Worked example: volume per atom, formation energy and density of crystals of four elements

For this exercise we calculated the volume per atom, formation energy and density of 16 crystals of four elements with PBEsol, using VASP 6.6.1, and collected the results in the table. Mind that the mean atomic mass was not calculated in the same sense as the other columns: it is fixed by the chemical formula.

| crystal | structure | mean atomic mass (u) | volume per atom (Å³) | formation energy (eV/atom) | density (g/cm³) |
|---|---|---|---|---|---|
| Ga5In2Sb5P2 | Cm | 89 | 27.409 | -0.119 | 5.41 |
| CdCu2SiTe4 | Ama2 | 97 | 27.408 | -0.108 | 5.89 |
| SrHfBi2Sb4 | P4/mmm | 146 | 27.168 | -0.245 | 8.95 |
| AlGa3Sb2As2 | P-4m2 | 79 | 25.754 | -0.184 | 5.07 |
| Lu3YPt4Sb4 | P-43m | 157 | 22.597 | -1.192 | 11.52 |
| TaPbP2Cl | Ima2 | 97 | 22.340 | -0.318 | 7.22 |
| AlCuSb2P2 | C2 | 66 | 20.827 | -0.016 | 5.26 |
| Na2Li2TeO | R3m | 34 | 18.958 | -1.017 | 2.97 |
| AlTlPN | Pmc2_1 | 69 | 18.050 | -0.211 | 6.36 |
| YTaWMo3 | R3m | 124 | 17.915 | 0.097 | 11.46 |
| Lu2GaPt8Sb | R3m | 175 | 17.613 | -0.698 | 16.52 |
| BaIn2SnO6 | P4/mmm | 58 | 14.234 | -1.365 | 6.79 |
| KYHf2O6 | Amm2 | 58 | 13.560 | -3.331 | 7.11 |
| VW3Si7Ge | Imm2 | 73 | 13.371 | -0.416 | 9.02 |
| CuAg2BN2 | I4/mmm | 53 | 13.195 | 0.650 | 6.67 |
| TaWCN | Cm | 98 | 10.526 | -0.709 | 15.41 |

No crystal in the table exceeds Lu2GaPt8Sb in density (16.52 g/cm³), and none falls below Na2Li2TeO (2.97 g/cm³). Compare the mean atomic mass with the density: where one is higher, the other is usually higher too. Compare Ga5In2Sb5P2 with KYHf2O6. Although Ga5In2Sb5P2 has the higher mean atomic mass of the two (89 u against 58 u), its density of 5.41 g/cm³ is lower than the 7.11 g/cm³ of KYHf2O6. Compared with KYHf2O6, the crystal Ga5In2Sb5P2 has heavier atoms but is still less dense. Its atoms take up more room, 27.409 Å³ against 13.560 Å³ per atom. With density equal to mean atomic mass divided by volume per atom, the larger volume explains the difference completely. Among the crystals that contain tungsten, 3 in number, the density averages 11.96 g/cm³. The other crystals average 7.36 g/cm³.